**Calculated band gap and mean nearest-neighbour distance for crystals that contain silicon**

This table covers 9 crystals that contain silicon. Their band gap and mean nearest-neighbour distance were calculated in VASP 6.6.1 at the HSE06 level.

\begin{tabular}{lrr}
\hline
crystal & band gap (eV) & mean nearest-neighbour distance (Å) \\
\hline
ZnSiSbAs (C2) & 1.1 & 2.459 \\
MgGa2SiAs4 (Aem2) & 1.1 & 2.406 \\
SiTe2 (P4\_12\_12) & 1.4 & 2.503 \\
CdAg2SiSe2S2 (C2) & 1.7 & 2.333 \\
Zn2Cu4SiGeS8 (C2) & 2.3 & 2.238 \\
HfSiS4 (I4\_1/amd) & 2.7 & 2.198 \\
TiSiO4 (P6\_3mc) & 5.9 & 1.646 \\
HfSiO4 (F-43m) & 6.4 & 1.669 \\
SiO2 (I4\_1/amd) & 8.5 & 1.755 \\
\hline
\end{tabular}

Broadly, a larger band gap goes with a smaller mean nearest-neighbour distance in this set. Despite a band gap of 8.5 eV, larger than the 5.9 eV of TiSiO4, SiO2 has a mean nearest-neighbour distance of 1.755 Å, which is larger than the 1.646 Å of TiSiO4. For the 3 crystals that contain oxygen, the mean band gap is 6.9 eV, compared with 1.7 eV for all other entries.